The following values of band gap and electron affinity were obtained from LDA calculations in VASP for 8 films with (010) faces. Prior to the calculations, each crystal structure had been relaxed with HSE06.

| crystal | crystal structure | film | band gap (eV) | electron affinity (eV) |
|---|---|---|---|---|
| Ag2SiSe3(010) | Cmc2_1 | 10.8 Å | 0.98 | 4.6 |
| Ga2O3(010) | Pbcn | 7.5 Å | 1.00 | 5.9 |
| Pb2TeSe(010) | C2/m | 11.1 Å | 0.19 | 4.6 |
| Ag2SnTe2Se(010) | Cmc2_1 | 6.7 Å | 0.86 | 4.6 |
| CdSiN2(010) | Pna2_1 | 16.7 Å | 1.53 | 4.4 |
| Mg2CdSeS2(010) | Cmc2_1 | 7.1 Å | 2.38 | 4.0 |
| SrS3(010) | Aea2 | 8.1 Å | 1.39 | 3.8 |
| CaO2(010) | C2/c | 8.9 Å | 2.05 | 1.7 |

Among these crystals, the band gap of Mg2CdSeS2(010) is the largest, at 2.38 eV. That of Pb2TeSe(010) is the smallest, at 0.19 eV. The table shows a tendency for the band gap to be smaller in crystals whose electron affinity is larger. An exception is found in Ga2O3(010) and Pb2TeSe(010): although the electron affinity of Ga2O3(010) is larger (5.9 eV against 4.6 eV), its band gap is larger than that of Pb2TeSe(010) (1.00 eV against 0.19 eV).